**Electron affinity, band gap and ionisation energy in a set of films that contain cadmium**

Listed below are 8 films that contain cadmium together with their electron affinity, band gap and ionisation energy, as obtained from calculations with WC in GPAW. The geometries were not optimized with the present method. They had been relaxed with r2SCAN in advance.

| crystal | crystal structure | film | electron affinity (eV) | band gap (eV) | ionisation energy (eV) |
|---|---|---|---|---|---|
| CdPb2S3(100) | Immm | 8.0 Å | 3.4 | 1.301 | 4.66 |
| ZnCdTeSe(11-20) | R3m | 6.4 Å | 3.9 | 1.512 | 5.46 |
| CdF2(111) | fluorite | 6.2 Å | 5.0 | 3.221 | 8.22 |
| CdSe(10-10) | wurtzite | 11.4 Å | 4.6 | 1.103 | 5.70 |
| CdPbAsP(010) | Cc | 12.9 Å | 4.6 | 0.274 | 4.87 |
| CdSiTeC(11-20) | R3m | 5.8 Å | 4.5 | 0.721 | 5.19 |
| Cd2PCl(11-20) | R3m | 6.5 Å | 4.0 | 1.381 | 5.39 |
| ZnCdSe2(11-20) | R3m | 4.1 Å | 3.5 | 2.318 | 5.82 |

Of all crystals listed, CdF2(111) shows the largest band gap (3.221 eV). At the other end of the range stands CdPbAsP(010), with 0.274 eV. The data suggest that ionisation energy and band gap are linked, in the sense that a larger band gap is mostly found together with a higher ionisation energy. The trend does not hold for all pairs. The ionisation energy of CdSe(10-10) is higher than that of Cd2PCl(11-20) (5.70 eV against 5.39 eV), but its band gap is smaller (1.103 eV against 1.381 eV). The comparison between CdSiTeC(11-20) and CdPb2S3(100) yields an additional exception, since CdSiTeC(11-20) combines the higher ionisation energy (5.19 eV versus 4.66 eV) with a band gap that is smaller than that of CdPb2S3(100) (0.721 eV versus 1.301 eV).